Maximum shift of a host atom, defect formation energy and outward shift of the neighbours calculated for tin vacancies in crystals that contain selenium

A table of 9 tin vacancies in crystals that contain selenium is given below, with the maximum shift of a host atom, defect formation energy and outward shift of the neighbours of each. These quantities were computed with PET-MAD-S 1.6+D3(BJ), and UPET was used for the calculations.

| crystal | crystal structure | defect | max. shift of a host atom (Å) | defect formation energy (eV) | mean outward shift of neighbours (Å) |
|---|---|---|---|---|---|
| GeSn2Se6 | C2/m | Sn vacancy, cell of 26 atoms | 2.2 | 2.23 | -0.4 |
| Sn2SeS3 | Imm2 | Sn vacancy (next to 5 S and 1 Se), cell of 23 atoms | 2.2 | 3.47 | -0.3 |
| SnSeS | C2 | Sn vacancy (next to 2 S and 4 Se), cell of 23 atoms | 1.3 | 3.24 | -0.1 |
| ZrSnSe4 | P-3m1 | Sn vacancy, cell of 23 atoms | 1.3 | 3.30 | -0.2 |
| Sn3SeS5 | P3m1 | Sn vacancy (site 2 of 3), cell of 35 atoms | 1.1 | 3.82 | 0.0 |
| Zr2Sn2Se5S3 | Cm | Sn vacancy (next to 1 S and 5 Se), cell of 23 atoms | 1.1 | 3.75 | -0.3 |
| GeSn3Se8 | P2/m | Sn vacancy (site 3 of 3), cell of 23 atoms | 1.0 | 3.41 | 0.2 |
| SnSe2 | CdI2 type | Sn vacancy, cell of 26 atoms | 0.8 | 1.97 | -0.1 |
| ZnSnSe2 | R3m | Sn vacancy, cell of 27 atoms | 0.2 | 1.71 | 0.0 |

A larger maximum shift of a host atom mostly goes with a smaller outward shift of the neighbours in this table, but not in every case. An exception to this tendency is formed by the Sn vacancy in SnSeS and the Sn vacancy in Zr2Sn2Se5S3. The maximum shift of a host atom of the Sn vacancy in SnSeS is larger (1.3 Å against 1.1 Å), yet its outward shift of the neighbours (-0.1 Å) is larger than that of the Sn vacancy in Zr2Sn2Se5S3 (-0.3 Å). Another exception is seen when the Sn vacancy in Sn3SeS5 is compared with the Sn vacancy in SnSe2. Although the maximum shift of a host atom of the Sn vacancy in Sn3SeS5 is larger (1.1 Å versus 0.8 Å), the outward shift of the neighbours of the Sn vacancy in Sn3SeS5 is larger, with 0.0 Å against -0.1 Å. The defects are neutral, and their energies are given for atoms exchanged with the pure elements.